Listed below are the net spin moment per atom, formation energy and density of 6 crystals that contain iridium. All values were obtained from PBE calculations in GPAW.

```
crystal             net moment per atom (μB)  formation energy (eV/atom)  density (g/cm³)
MnIr (P4/mmm)                          0.000                       -0.23             15.5
Fe2PdIr (P4/mmm)                       1.478                       -0.02             12.6
NiIr3 (Cu3Au type)                     0.295                        0.10             19.2
Al2CoIr (P4/mmm)                       0.071                       -0.75              9.9
Ni2Cu3Ir (P3m1)                        0.202                        0.08             11.2
Al3Co2Ir (P4/mmm)                      0.020                       -0.69              8.7
```

With 0.10 eV/atom, the formation energy of NiIr3 is the highest in the set. With -0.75 eV/atom, that of Al2CoIr is the lowest. With some exceptions, the crystals with a higher formation energy are also those with a higher density. An exception is Ni2Cu3Ir: its formation energy is higher than that of MnIr (0.08 eV/atom against -0.23 eV/atom), yet its density is lower (11.2 g/cm³ against 15.5 g/cm³).

PBE commonly overestimates volumes by a small amount, which lowers the calculated densities slightly.